The following table contains calculated substitution energy and change in volume per atom for 15 point defects in crystals that contain arsenic. All calculations used PBEsol and were run in VASP 6.6.1.

| crystal | crystal structure | defect | substitution energy (eV) | change in volume (%) |
|---|---|---|---|---|
| Mg2AsH | P4/mmm | Se-doped, cell of 32 atoms | −0.9 | 0.6 |
| NbSiAs | P4/nmm | Zr-doped, cell of 24 atoms | −0.5 | 1.3 |
| Pd2As | P-62m | P-doped, cell of 27 atoms | −0.2 | −0.8 |
| Fe2As | P4/nmm | Ni-doped, cell of 24 atoms | −0.2 | −0.7 |
| CaFe2As2 | I4/mmm | Ge-doped, cell of 25 atoms | 0.5 | 0.0 |
| In3Sb2As | P-3m1 | Ge-doped, cell of 24 atoms | 0.5 | −0.1 |
| RuAs2 | Pnnm | Mn-doped, cell of 24 atoms | 0.6 | −0.8 |
| Al2In3As5 | Cm | Te-doped, cell of 30 atoms | 0.8 | 2.6 |
| Li4Zn4As3P | P-43m | Ag-doped, cell of 24 atoms | 0.8 | 0.9 |
| Al2InAs3 | P3m1 | Zn-doped, cell of 24 atoms | 1.0 | −0.6 |
| GaIn4As5 | R3m | N-doped, cell of 30 atoms | 1.0 | −3.9 |
| Ga6SbAs5 | R3 | Ge-doped, cell of 24 atoms | 1.2 | 0.9 |
| Y4As2S3 | P-6m2 | Hf-doped, cell of 27 atoms | 1.4 | −1.9 |
| AlNi4As3 | P-6m2 | Hg-doped, cell of 32 atoms | 1.6 | 1.6 |
| LiAsO3 | R-3 | N-doped, cell of 40 atoms | 4.7 | 0.7 |

The substitution energy and the change in volume per atom do not appear to be correlated in any obvious way for these crystals. The change in volume per atom ranges from −3.9 % for N-doped GaIn4As5 to 2.6 % for Te-doped Al2In3As5. Taking the 3 entries that contain aluminium separately, we obtain a mean change in volume per atom of 1.2 %, against −0.3 % for the rest of the table. Defect energies are reported for neutral defects, with atoms exchanged with the pure elements.